Calculations with MACE-MPA-0 in MACE 0.3.16 gave the longitudinal speed of sound, Debye temperature and volume per atom listed here. The table holds 10 crystals of three elements.

```
crystal          longitudinal speed of sound (km/s)  elastic Debye temperature (K)  volume per atom (Å³)
GaAuS2 (P3m1)                                  3.47                         160.13                22.503
Pt6SiGe3 (C2/m)                                4.16                         255.10                16.074
Co2RhRu (P2/m)                                 5.38                         329.55                13.083
LaNi4Pd (Cmmm)                                 4.66                         333.08                15.374
LaTaO4 (P2/c)                                  5.29                         381.22                14.074
HfWO5 (C2)                                     5.00                         397.87                12.639
NiPtRu2 (Cm)                                   5.60                         423.20                13.744
CaMgH4 (P2_1/m)                                6.43                         542.33                10.822
SrZrO3 (P4/mbm)                                7.07                         554.46                14.438
AlBO3 (R-3c)                                  10.58                         996.89                 8.250
```

- The longitudinal speed of sound ranges from 3.47 km/s for GaAuS2 to 10.58 km/s for AlBO3.
- Sort the crystals by longitudinal speed of sound. The Debye temperature then mostly rises along the list. So a higher longitudinal speed of sound tends to go with a higher Debye temperature.
- Co2RhRu and HfWO5 are one exception. The longitudinal speed of sound of Co2RhRu is higher (5.38 km/s against 5.00 km/s). But its Debye temperature is lower (329.55 K against 397.87 K).
- 4 crystals here contain oxygen. Their mean longitudinal speed of sound is 6.99 km/s. For the others, it is 4.95 km/s.